Calculated density of states near the Fermi level and defect formation energy of point defects in crystals that contain titanium

Here you will find 16 point defects in crystals that contain titanium, each with its density of states near the Fermi level and defect formation energy. None of these values are measured. They come from PBEsol calculations run in Quantum ESPRESSO.

| crystal | crystal structure | defect | DOS within 0.4 eV of the Fermi level (states/eV per atom) | defect formation energy (eV) |
|---|---|---|---|---|
| ZrTiSi4 | Amm2 | Si vacancy (site 1 of 4), cell of 29 atoms | 0.29 | 1.2 |
| Hf2TiN3 | P-3m1 | Hf vacancy, cell of 23 atoms | 0.30 | 2.8 |
| ZrHfTiN3 | P3m1 | Zr-on-Ti antisite, cell of 24 atoms | 0.33 | 0.1 |
| TiNbCN | R3m | H interstitial, cell of 29 atoms | 0.34 | 1.5 |
| Li3Ti8O16 | P-4m2 | O vacancy (site 4 of 4), cell of 26 atoms | 0.37 | 6.1 |
| TiCo2NiSi5 | Imm2 | B interstitial, cell of 37 atoms | 0.37 | 0.9 |
| TiGeSb | P4/nmm | Ge interstitial, cell of 25 atoms | 0.37 | 3.4 |
| ZrTi3N4 | Pm-3m | Ti-on-Zr antisite, cell of 32 atoms | 0.41 | -0.5 |
| TiTaRu2 | P4/mmm | Ta vacancy, cell of 31 atoms | 0.46 | 1.3 |
| Ti3AlN4 | P-43m | Al vacancy, cell of 31 atoms | 0.49 | 2.1 |
| TiMoN2 | P6_3/mmc | Mo vacancy, cell of 31 atoms | 0.59 | 3.2 |
| Ti3Ir3Si2Ge | P-6 | Ir-on-Si antisite (next to 6 Ir and 3 Ti), cell of 27 atoms | 0.59 | 1.7 |
| TiSi | Cmmm | Ti-on-Si antisite, cell of 32 atoms | 0.66 | 1.8 |
| TiNbRu2 | Heusler | Ti-on-Nb antisite, cell of 32 atoms | 0.74 | -1.3 |
| Ti | hcp | O interstitial, cell of 37 atoms | 1.22 | -5.9 |
| TiMo | CsCl type | Mo vacancy, cell of 31 atoms | 1.42 | 2.0 |

In this table the defect formation energy and the density of states near the Fermi level show no clear relation. Of the crystals listed, the Mo vacancy in TiMo has the highest density of states near the Fermi level (1.42 states/eV per atom) and the Si vacancy in ZrTiSi4 the lowest (0.29 states/eV per atom).